The following table contains calculated band gaps for 13 crystals of two elements. The calculations used PBE as implemented in GPAW with local orbitals. The crystal structures were relaxed beforehand with PBEsol, a different method from the one used for these values. Unlike the other columns, the mean atomic mass is obtained directly from the formula and not from the calculations.

```
crystal,structure,mean atomic mass (u),band gap (eV)
NaBr,rock salt,51,4.20
SiC,P6_3mc,20,2.01
Ta2C,CdI2 type,125,0.00
SnF2,P4_12_12,52,3.18
IrSn4,Ccce,133,0.00
HgS,P6_3mc,116,0.00
CoSi,NiAs type,44,0.00
V2Se5,I4/mmm,71,0.00
HfO2,fluorite,70,3.80
PtSn4,Ccce,134,0.00
WO3,Imma,58,0.49
RuAs2,Pnnm,84,0.45
Li2O,antifluorite,10,5.37
```

V2Se5 and HfO2 have nearly the same mean atomic mass (71 u and 70 u) but clearly different values of band gap (0.00 eV and 3.80 eV). The table shows a tendency for the mean atomic mass and the band gap to vary in opposite directions. HfO2 departs from this tendency: its mean atomic mass is higher than that of CoSi (70 u against 44 u), yet its band gap is larger (3.80 eV against 0.00 eV).